# Electron affinity, ionisation energy, minimum direct gap and surface energy of films with (100) faces

The table lists 7 films with (100) faces. For each, it gives the electron affinity, ionisation energy, minimum direct gap and surface energy. All values were calculated with PBEsol in the unnamed code.

| crystal | crystal structure | film | electron affinity (eV) | ionisation energy (eV) | minimum direct gap (eV) | surface energy (J/m²) |
|---|---|---|---|---|---|---|
| Sc4AlN5(100) | I4/m | 10.4 Å | 3.2 | 3.718 | 0.7 | 1.829 |
| SrCaO4(100) | I422 | 9.7 Å | 1.3 | 3.783 | 2.6 | 0.998 |
| Al2Ga3Sb4As(100) | Imm2 | 4.3 Å | 4.2 | 4.937 | 0.8 | 0.510 |
| MgZnHgTe3(100) | Imm2 | 11.2 Å | 4.0 | 5.199 | 1.2 | 0.279 |
| Ag2S3(100) | Fdd2 | 15.0 Å | 4.4 | 5.283 | 0.9 | 0.488 |
| BeAg2SnS4(100) | I-4 | 5.6 Å | 3.7 | 5.557 | 1.9 | 0.597 |
| SrCaTi2O6(100) | I-42m | 8.1 Å | 3.7 | 6.200 | 2.5 | 1.076 |

The top value of the surface energy belongs to Sc4AlN5(100): 1.829 J/m². The bottom value belongs to MgZnHgTe3(100): 0.279 J/m². There is an inverse trend here. Where the surface energy is higher, the electron affinity is mostly smaller. An exception is Sc4AlN5(100) compared with SrCaO4(100). Its surface energy is higher: 1.829 J/m² versus 0.998 J/m². Its electron affinity is larger: 3.2 eV versus 1.3 eV.